### Volume per atom, net spin moment per atom and band gap of crystals of space group R3 that contain oxygen

The volume per atom, net spin moment per atom and band gap of 11 crystals of space group R3 that contain oxygen were calculated with r2SCAN in the unnamed code and are gathered in the table that follows.

```
crystal    volume per atom (Å³)  net moment per atom (μB)  band gap (eV)
Gd3GaO6                   13.53                      2.10          4.261
LaFe2BiO6                 12.42                      1.00          0.441
TiFe2BiO6                 11.61                      0.90          0.000
ZnCuSn2O6                 11.33                      0.10          0.000
InNi2SbO6                 11.03                      0.00          1.376
HfTiNi2O6                 10.60                      0.40          2.444
Ti2MnFeO6                 10.46                      0.10          0.296
Ni3TeO6                   10.34                      0.60          1.450
Ni3SeO6                    9.67                      0.60          0.926
Cr2FeCoO6                  9.53                      1.10          0.803
Ni3SO6                     9.08                      0.60          1.612
```

Replacing one element by the next one down its group does not change the band gap in a single direction: Ni3SO6 1.612 eV, Ni3SeO6 0.926 eV, Ni3TeO6 1.450 eV. Across these crystals, knowing the band gap says little about the net spin moment per atom. Taking only the 4 crystals that contain iron, the band gap averages 0.385 eV, whereas the others average 1.724 eV.

These results say nothing about whether each crystal can be made, and some of the structures exist only on paper.